Density and mean nearest-neighbour distance for crystals that contain gallium

For a first look at crystals that contain gallium, the table shows the density and mean nearest-neighbour distance of 13 of them, as calculated with PBE in VASP. The mean atomic mass in the table is not a result of the calculations. It follows directly from the chemical formula.

```
crystal,structure,density (g/cm³),mean nearest-neighbour distance (Å),mean atomic mass (u)
Ta2GaFe3,P6_3/mmc,12.179,2.528,99.9
Al3Ga3Co2Pt2,Pm,8.751,2.474,79.8
ZnGaHgAs2,P2/m,7.250,2.718,97.1
TiGa5Co,P4/mmm,6.985,2.539,65.1
GaSb3Te5Se,Pm,5.944,2.883,115.2
Ga3SbTe5Se,Cm,5.560,2.695,104.8
GaInCu2Se4,I-42m,5.419,2.470,78.4
LiGa3,Cu3Au type,5.291,2.884,54.0
AlGaTlP3,Imm2,4.721,2.432,65.7
Al5GaIn2As6N2,Cm,4.461,2.225,57.0
AlGa2InP4,P222_1,3.797,2.409,50.6
AlGaS3,R3c,3.542,2.398,38.6
CaGaSi3,Fmm2,3.332,2.638,38.8
```

The density runs from 3.332 g/cm³ for CaGaSi3 up to 12.179 g/cm³ for Ta2GaFe3. As a general tendency, the density is higher where the mean atomic mass is higher. Here is one case that does not fit: the mean atomic mass is 115.2 u for GaSb3Te5Se and 79.8 u for Al3Ga3Co2Pt2, while the density is 5.944 g/cm³ for GaSb3Te5Se and 8.751 g/cm³ for Al3Ga3Co2Pt2, so GaSb3Te5Se has the lower density of the two. GaSb3Te5Se has the heavier atoms but also the larger volume per atom, 32.2 Å³ compared with 15.1 Å³ for Al3Ga3Co2Pt2. The extra room explains why GaSb3Te5Se ends up the less dense of the two. Here is one more case that breaks the pattern. The mean atomic mass is higher for Ga3SbTe5Se (104.8 u) than for ZnGaHgAs2 (97.1 u), yet the density of Ga3SbTe5Se, 5.560 g/cm³, is lower than the 7.250 g/cm³ found for ZnGaHgAs2. You might expect the crystal with heavier atoms to be denser. For Ga3SbTe5Se and ZnGaHgAs2 it goes the other way, because the atoms of Ga3SbTe5Se take up more room (31.3 Å³ against 22.2 Å³). Density is simply mean atomic mass divided by volume per atom, so the volume wins here.